**Results for point defects in crystals that contain gallium: maximum atomic spin moment and gap between filled and empty levels**

This table contains calculated values of maximum atomic spin moment and gap between filled and empty levels for 6 point defects in crystals that contain gallium. The calculations used r2SCAN+D3(BJ) and were carried out in the unnamed plane-wave code. Atomic positions and cell parameters were taken from a preceding r2SCAN relaxation.

| crystal | crystal structure | defect | max. spin moment of an atom (μB) | gap between filled and empty levels (eV) |
|---|---|---|---|---|
| Al3GaO6 | Cm | Ge-doped, cell of 40 atoms | 0.17 | 0.58 |
| Ga2SeS2 | I4_1md | Sn-doped, cell of 30 atoms | 0.22 | 0.52 |
| MgGa2O4 | Imma | Ga vacancy (4-fold site), cell of 27 atoms | 0.68 | 0.00 |
| AlGa2N3 | Imm2 | Ti-doped, cell of 30 atoms | 0.60 | 0.00 |
| Sc3Al2GaN6 | R3 | N vacancy (site 2 of 4), cell of 23 atoms | 0.08 | 0.48 |
| GaAs | wurtzite | Te-doped, cell of 36 atoms | 0.24 | 0.00 |

A larger maximum atomic spin moment is mostly accompanied by a smaller gap between filled and empty levels. Compare Ge-doped Al3GaO6 (maximum atomic spin moment 0.17 μB, gap between filled and empty levels 0.58 eV) with the N vacancy in Sc3Al2GaN6 (maximum atomic spin moment 0.08 μB, gap between filled and empty levels 0.48 eV). Here the crystal with the larger maximum atomic spin moment has the larger gap between filled and empty levels.